Exercise: minimum optical phonon frequency, formation energy, mean nearest-neighbour distance and density for a set of crystals of space group R-3c

In the table, 12 crystals of space group R-3c appear with their minimum optical phonon frequency, formation energy, mean nearest-neighbour distance and density. Each value was calculated with MACE-MPA-0 in MACE.

```
crystal    min. optical phonon at Γ (cm⁻¹)  formation energy (eV/atom)  mean nearest-neighbour distance (Å)  density (g/cm³)
LaLuO3                                −118                     −3.6874                               2.2216            8.146
ScGaO3                                 −75                     −2.7362                               1.8817            4.502
ScInO3                                −152                     −2.5705                               2.0802            5.411
InBO3                                  147                     −2.2112                               1.5492            5.297
ZnCO3                                  141                     −1.5805                               1.4680            4.218
Cs6I4O                                  16                     −1.5358                               3.2803            3.870
LiBiO3                                −132                     −1.3423                               1.9746            7.016
Zn3AgSbO6                              −87                     −1.2134                               1.9781            6.068
CdPbO3                                −162                     −0.9069                               2.1338            8.138
LiNbS3                                −143                     −0.8317                               2.4372            3.258
AlInS3                                 −80                     −0.6670                               2.4340            4.014
NbCu5                                   59                      0.1534                               2.5954            8.559
```

The mean nearest-neighbour distance did not follow the minimum optical phonon frequency in any clear way here. The minimum optical phonon frequency was highest for InBO3 and lowest for CdPbO3, with values of 147 cm⁻¹ and −162 cm⁻¹. A negative number in the phonon table did not mean a frequency below zero. It stood for an imaginary frequency, which told us that this form of the structure was not stable.